The table that follows gathers 12 crystals that contain lead together with their electronic permittivity, Poisson's ratio and transverse speed of sound. The values are not measured but calculated, with PBEsol as implemented in VASP 6.6.1.

| crystal | electronic relative permittivity | Poisson's ratio | transverse speed of sound (km/s) |
|---|---|---|---|
| BaSn2PbO6 (P4/mmm) | 5.43 | 0.2594 | 3.318 |
| MgAl4PbO8 (F-43m) | 4.05 | 0.3775 | 2.970 |
| WMoPb2O8 (I-4) | 5.31 | 0.3435 | 1.838 |
| CaPbO3 (R-3) | 4.92 | 0.3215 | 2.594 |
| BaHf2PbO6 (Pmm2) | 5.33 | 0.2741 | 3.027 |
| SrMo2PbO8 (I-4) | 4.59 | 0.3210 | 2.259 |
| HfTiPb2O6 (P4/mmm) | 7.54 | 0.2804 | 3.175 |
| CaHfTiPbO6 (Pm) | 5.54 | 0.3296 | 2.540 |
| Ba2HfPbO6 (I4/m) | 5.21 | 0.3524 | 2.353 |
| Cs2CdPbBr6 (P4/mmm) | 4.28 | 0.3189 | 1.438 |
| Sr2TiPbO6 (Fm-3m) | 5.58 | 0.2917 | 3.359 |
| SnPbF4 (P4/mmm) | 3.63 | 0.3664 | 1.854 |

By and large, electronic permittivity and transverse speed of sound move in the same direction in this table. I note an exception in WMoPb2O8 and MgAl4PbO8. Although WMoPb2O8 has a higher electronic permittivity (5.31) than MgAl4PbO8 (4.05), its transverse speed of sound of 1.838 km/s is lower than the 2.970 km/s found for MgAl4PbO8.

With an electronic permittivity of 5.54, CaHfTiPbO6 is very close to Sr2TiPbO6 at 5.58. The transverse speed of sound, on the other hand, is 2.540 km/s for CaHfTiPbO6 and 3.359 km/s for Sr2TiPbO6. Among the crystals that contain titanium, of which there are 3, the electronic permittivity averages 6.22, while among the rest it averages 4.75.